# Computed maximum atomic spin moment, effective hole mass and effective electron mass of crystals that contain tellurium

Listed below are 6 crystals that contain tellurium together with their maximum atomic spin moment, effective hole mass and effective electron mass. The values come from r2SCAN calculations performed in VASP.

| crystal | structure | max. spin moment of an atom (μB) | hole mass (mₑ) | electron mass (mₑ) |
|---|---|---|---|---|
| Gd2TeO2 | I4/mmm | 6.75 | 0.44 | 2.9 |
| MgMn3Te4 | P-43m | 4.46 | 0.29 | 2.4 |
| Mn2PbTe2Se | Imm2 | 4.45 | 0.51 | 1.2 |
| MgMnTeSe | Pmm2 | 4.35 | 0.88 | 0.5 |
| MnCdTe2 | Cm | 4.38 | 0.35 | 0.2 |
| MnCd3Te4 | Pmm2 | 4.37 | 0.30 | 0.1 |

Taken as a whole, the entries with a larger maximum atomic spin moment also show a larger effective electron mass in most cases. A case that does not fit is the comparison of MnCdTe2 (maximum atomic spin moment 4.38 μB, effective electron mass 0.2 mₑ) with MgMnTeSe (maximum atomic spin moment 4.35 μB, effective electron mass 0.5 mₑ), where the larger maximum atomic spin moment is accompanied by a smaller effective electron mass. Of all entries, Gd2TeO2 shows the largest maximum atomic spin moment (6.75 μB). At the other end stands MgMnTeSe, with 4.35 μB.